Comparing films that contain tellurium by minimum direct gap, electron affinity and ionisation energy

None of the numbers below were measured. The minimum direct gap, electron affinity and ionisation energy of these 9 films that contain tellurium were calculated with optB88-vdW in SIESTA 5.4.2. The atomic positions and cell shapes come from an earlier relaxation with PBEsol.

| crystal | crystal structure | film | minimum direct gap (eV) | electron affinity (eV) | ionisation energy (eV) |
|---|---|---|---|---|---|
| Sc2GeTe2Se2(100) | Imm2 | 8.4 Å | 0.6 | 4.035 | 4.522 |
| Sn2TeS(11-20) | R-3m | 4.3 Å | 1.4 | 3.703 | 4.836 |
| TlBiTeSe(11-20) | R3m | 8.7 Å | 1.1 | 3.813 | 4.724 |
| MgCdTe2(110) | I-42d | 9.1 Å | 2.2 | 3.581 | 5.736 |
| LiBiTeSe(100) | Pmn2_1 | 6.7 Å | 0.7 | 4.463 | 5.037 |
| GeTe(11-20) | R3m | 10.4 Å | 0.7 | 4.173 | 4.754 |
| Zn4CdTe2Se3(11-20) | R3m | 8.3 Å | 1.9 | 3.663 | 5.531 |
| MgZnHg3Te5(100) | Imm2 | 9.1 Å | 1.3 | 4.026 | 5.287 |
| Bi3SbTe5Se(010) | Cm | 4.3 Å | 1.2 | 3.600 | 4.787 |

MgCdTe2(110) has the largest minimum direct gap in the table, at 2.2 eV, and Sc2GeTe2Se2(100) the smallest, at 0.6 eV. Crystals with a higher ionisation energy tend to have a larger minimum direct gap as well, though not in every case. LiBiTeSe(100) and Bi3SbTe5Se(010) go against this trend. LiBiTeSe(100) has the higher ionisation energy (5.037 eV against 4.787 eV), yet its minimum direct gap is smaller, at 0.7 eV against 1.2 eV.